Crystals of space group Pmmm that contain fluorine: calculated density of states near the Fermi level and formation energy

Listed below are 10 crystals of space group Pmmm that contain fluorine together with their density of states near the Fermi level and formation energy, as calculated with PBEsol using VASP 6.6.1. The mean atomic mass follows from the chemical formula, so it does not depend on the calculations.

```
crystal     DOS within 0.2 eV of the Fermi level (states/eV per atom)  formation energy (eV/atom)  mean atomic mass (u)
Cr2NClF2                                                         0.41                      -1.397                  31.9
Sn2BrNF4                                                         0.62                      -1.146                  50.9
Ti2Pb2P3F3                                                       0.48                      -1.359                  66.0
Sn2INF4                                                          0.64                      -1.018                  56.8
Mn2NClF2                                                         0.53                      -1.231                  32.9
TiCdH3F3                                                         0.13                      -1.422                  27.5
CdPbH3F3                                                         0.18                      -0.733                  47.5
CdSiH3F3                                                         0.09                      -1.187                  25.1
CdSnH3F3                                                         0.12                      -0.932                  36.4
Y2PCl2F                                                          0.21                      -2.052                  49.8
```

In general, a higher mean atomic mass goes with a higher density of states near the Fermi level, although the trend is not strict. One counterexample is Y2PCl2F, whose mean atomic mass of 49.8 u is higher than that of Mn2NClF2 (32.9 u). Its density of states near the Fermi level of 0.21 states/eV per atom is nevertheless lower than the 0.53 states/eV per atom found for Mn2NClF2. Ti2Pb2P3F3 and Sn2BrNF4 form a further exception: the higher mean atomic mass belongs to Ti2Pb2P3F3 (66.0 u compared with 50.9 u), yet its density of states near the Fermi level is lower (0.48 states/eV per atom compared with 0.62 states/eV per atom).